### Maximum atomic spin moment and mean nearest-neighbour distance in crystals that contain iron, calculated values

Values of maximum atomic spin moment and mean nearest-neighbour distance for 17 crystals that contain iron. They were calculated in VASP 6.6.1 with AM05.

| crystal | max. spin moment of an atom (μB) | mean nearest-neighbour distance (Å) |
|---|---|---|
| K2LiFeF6 (P-3m1) | 4.106 | 2.1433 |
| ScFeBi2O6 (R3) | 3.931 | 2.0564 |
| FePt3 (P4/mmm) | 3.216 | 2.7129 |
| FeCo2Pd3 (Pmm2) | 2.938 | 2.5345 |
| Fe2Co3Pt3 (P-4m2) | 2.918 | 2.5644 |
| FePd (P4/mmm) | 2.880 | 2.6416 |
| FePt (P4/mmm) | 2.790 | 2.6375 |
| FeNi3 (Fm-3m) | 2.771 | 2.4009 |
| FeNi (CsCl type) | 2.723 | 2.4283 |
| Fe2CoSn (F-43m) | 2.681 | 2.5466 |
| MnFeNiPt (Pmmm) | 2.630 | 2.5610 |
| Fe2CoSi (F-43m) | 2.573 | 2.3913 |
| FeTe (rock salt) | 2.387 | 2.6582 |
| AlFe3 (Fm-3m) | 2.327 | 2.4511 |
| FeRu (P4/nmm) | 2.276 | 2.4882 |
| MnAl2FeSn2 (P-4m2) | 1.747 | 2.5612 |
| AlFe3C (Pm-3m) | 0.595 | 1.9999 |

The maximum atomic spin moment of K2LiFeF6 is 4.106 μB, the largest here. The maximum atomic spin moment of AlFe3C is 0.595 μB, the smallest here. The mean nearest-neighbour distance does not follow the maximum atomic spin moment in any clear way in these data.